Calculated values of lattice parameter c, lattice parameter b and volume per atom across crystals of space group Aem2 that contain selenium

For 14 crystals of space group Aem2 that contain selenium, we calculated the lattice parameter c, lattice parameter b and volume per atom with r2SCAN, using VASP 6.6.1, and the results are collected in the table below.

```
crystal,c (Å),b (Å),volume per atom (Å³)
Ag2HgGeTe3Se,12.49,8.9268,30.78
CdCu2SnTeSe3,11.70,8.4121,25.95
CdAg2SnTe2Se2,12.36,9.0316,31.06
GaCuSiSe4,10.37,7.9393,23.36
CdAg2SnSe4,12.17,8.6918,28.38
ZrZnCu2Se4,11.45,8.1557,23.19
MgSnSeC,11.58,7.5688,20.91
ZnIn2Se4,11.62,8.1378,27.45
BeCu2SnSe4,11.05,7.9459,21.79
CuAgHgSnSe4,12.32,8.3217,26.64
ZnCu2GeSe4,11.11,7.9295,21.81
CdCu2SnSe4,11.56,8.3036,24.80
ZnCd2HgSe2S2,11.84,8.2699,25.65
CuAgHgGeSe4,11.47,8.4147,25.08
```

There is a broad tendency for the volume per atom to be larger in crystals whose lattice parameter b is larger. An exception is CuAgHgGeSe4: its lattice parameter b is larger than that of ZnIn2Se4 (8.4147 Å against 8.1378 Å), yet its volume per atom is smaller (25.08 Å³ against 27.45 Å³).

Some of these crystals exist only on paper, and calculations of this kind cannot show whether all of them can be made.